This table contains calculated values of the minimum direct gaps for 15 crystals that contain tin. The calculations were made with LDA in VASP. All structures had been relaxed with PBE before the values were calculated. Mean atomic masses are taken from the chemical formula and are not results of the calculations.

```json
[
  {"crystal": "Si3SnO8 (C2/m)", "mean atomic mass (u)": 28, "minimum direct gap (eV)": 3.0},
  {"crystal": "Si2SnO6 (C222)", "mean atomic mass (u)": 30, "minimum direct gap (eV)": 3.0},
  {"crystal": "Sr2HfSnO6 (P4/mmm)", "mean atomic mass (u)": 57, "minimum direct gap (eV)": 2.7},
  {"crystal": "LiSn2BiO6 (P4/mmm)", "mean atomic mass (u)": 55, "minimum direct gap (eV)": 2.5},
  {"crystal": "ZrSn3O8 (P2)", "mean atomic mass (u)": 48, "minimum direct gap (eV)": 2.1},
  {"crystal": "WSnO5 (I4mm)", "mean atomic mass (u)": 55, "minimum direct gap (eV)": 2.0},
  {"crystal": "CaTi2SnO6 (P4/mmm)", "mean atomic mass (u)": 35, "minimum direct gap (eV)": 1.7},
  {"crystal": "SrSn2PbO6 (P4mm)", "mean atomic mass (u)": 63, "minimum direct gap (eV)": 1.7},
  {"crystal": "SnHClO (Pmm2)", "mean atomic mass (u)": 43, "minimum direct gap (eV)": 1.2},
  {"crystal": "Rb2SnBr6 (Fm-3m)", "mean atomic mass (u)": 85, "minimum direct gap (eV)": 1.1},
  {"crystal": "SnC (P3m1)", "mean atomic mass (u)": 65, "minimum direct gap (eV)": 0.8},
  {"crystal": "SrSnS3 (R3m)", "mean atomic mass (u)": 61, "minimum direct gap (eV)": 0.5},
  {"crystal": "Ge2SnTe3 (Cm)", "mean atomic mass (u)": 108, "minimum direct gap (eV)": 0.5},
  {"crystal": "GeSnTeSe (R3m)", "mean atomic mass (u)": 99, "minimum direct gap (eV)": 0.4},
  {"crystal": "Ge3Sn2Te5 (C2/m)", "mean atomic mass (u)": 109, "minimum direct gap (eV)": 0.2}
]
```

- The 9 crystals that contain oxygen have a mean minimum direct gap of 2.2 eV, the others one of 0.6 eV.
- A tendency is seen for the mean atomic mass to be lower in crystals whose minimum direct gap is larger.
- Sr2HfSnO6 does not follow this tendency. Compared with CaTi2SnO6, it has the larger minimum direct gap (2.7 eV against 1.7 eV), but the higher mean atomic mass (57 u against 35 u).

Some of these crystals are hypothetical, and calculations of this kind do not show whether all of them can be made.